# Density of states near the Fermi level, density and lattice parameter a of crystals of space group P-6m2 that contain sulfur

This table reports the density of states near the Fermi level, density and lattice parameter a of 14 crystals of space group P-6m2 that contain sulfur, calculated with rev-vdW-DF2 using VASP.

```json
[
  {"crystal": "NbFeS4", "DOS within 0.2 eV of the Fermi level (states/eV per atom)": 0.704, "density (g/cm³)": 4.4, "a (Å)": 3.245},
  {"crystal": "Ti2SeSO", "DOS within 0.2 eV of the Fermi level (states/eV per atom)": 0.695, "density (g/cm³)": 4.9, "a (Å)": 3.363},
  {"crystal": "NbSbS4", "DOS within 0.2 eV of the Fermi level (states/eV per atom)": 0.670, "density (g/cm³)": 4.5, "a (Å)": 3.448},
  {"crystal": "MnTeS", "DOS within 0.2 eV of the Fermi level (states/eV per atom)": 0.642, "density (g/cm³)": 6.1, "a (Å)": 3.314},
  {"crystal": "TaSbS4", "DOS within 0.2 eV of the Fermi level (states/eV per atom)": 0.585, "density (g/cm³)": 5.7, "a (Å)": 3.430},
  {"crystal": "TiNbS4", "DOS within 0.2 eV of the Fermi level (states/eV per atom)": 0.561, "density (g/cm³)": 3.9, "a (Å)": 3.326},
  {"crystal": "VSbS4", "DOS within 0.2 eV of the Fermi level (states/eV per atom)": 0.551, "density (g/cm³)": 4.2, "a (Å)": 3.370},
  {"crystal": "HfTaSe2S2", "DOS within 0.2 eV of the Fermi level (states/eV per atom)": 0.550, "density (g/cm³)": 7.3, "a (Å)": 3.471},
  {"crystal": "PtWS4", "DOS within 0.2 eV of the Fermi level (states/eV per atom)": 0.513, "density (g/cm³)": 7.5, "a (Å)": 3.260},
  {"crystal": "TaMoSe2S2", "DOS within 0.2 eV of the Fermi level (states/eV per atom)": 0.495, "density (g/cm³)": 6.9, "a (Å)": 3.307},
  {"crystal": "ReMoTe2S2", "DOS within 0.2 eV of the Fermi level (states/eV per atom)": 0.337, "density (g/cm³)": 7.7, "a (Å)": 3.401},
  {"crystal": "VWS4", "DOS within 0.2 eV of the Fermi level (states/eV per atom)": 0.335, "density (g/cm³)": 5.7, "a (Å)": 3.166},
  {"crystal": "ZrWSn2S4", "DOS within 0.2 eV of the Fermi level (states/eV per atom)": 0.307, "density (g/cm³)": 6.0, "a (Å)": 3.344},
  {"crystal": "BePbSeS", "DOS within 0.2 eV of the Fermi level (states/eV per atom)": 0.202, "density (g/cm³)": 5.5, "a (Å)": 3.742}
]
```

Among these crystals, BePbSeS has the largest lattice parameter a, 3.742 Å, and VWS4 the smallest lattice parameter a, 3.166 Å. Within this set, the lattice parameter a does not follow the density of states near the Fermi level in any obvious way.